Computed bulk moduli for crystals that contain zinc

I calculated the bulk moduli of 10 crystals that contain zinc with r2SCAN in the unnamed plane-wave code, and the table below lists the results. The mean atomic mass is fixed by the formula, so it is not part of the calculated results.

| crystal | bulk modulus (GPa) | mean atomic mass (u) |
|---|---|---|
| ZnAl2O4 (spinel) | 213 | 26 |
| ZnO (P4_2/mnm) | 133 | 41 |
| MgZn2 (P6_3/mmc) | 75 | 52 |
| ZnCdO2 (P3m1) | 118 | 52 |
| ZnSnP2 (I-42d) | 73 | 62 |
| CuZn (Pm-3m) | 135 | 64 |
| Zn8Cu5 (I-43m) | 125 | 65 |
| AgZn (CsCl type) | 108 | 87 |
| ZnTe (zinc blende) | 50 | 96 |
| ZnSnSb2 (I-42d) | 48 | 107 |

Crystals with a higher bulk modulus mostly have a lower mean atomic mass, though not in every case. Compare Zn8Cu5 and MgZn2. The bulk modulus of Zn8Cu5 is higher (125 GPa against 75 GPa), and still its mean atomic mass is higher (65 u against 52 u).